Band gaps of crystals with the spinel structure that contain oxygen

Below are band gaps of 9 crystals with the spinel structure that contain oxygen, calculated with PBE using FLEUR. Relaxation was done separately, with PBEsol. Only the mean atomic mass is not a calculated value. It follows from the formula.

| crystal | band gap (eV) | mean atomic mass (u) |
|---|---|---|
| NaW2O4 | 0.000 | 65 |
| ZnIn2O4 | 1.363 | 51 |
| MgIn2O4 | 2.054 | 45 |
| Mg2SnO4 | 2.090 | 33 |
| CdAl2O4 | 2.823 | 33 |
| MgGa2O4 | 3.374 | 33 |
| ZnAl2O4 | 4.075 | 26 |
| Mg2SiO4 | 5.044 | 20 |
| MgAl2O4 | 5.333 | 20 |

A larger band gap usually goes with a lower mean atomic mass.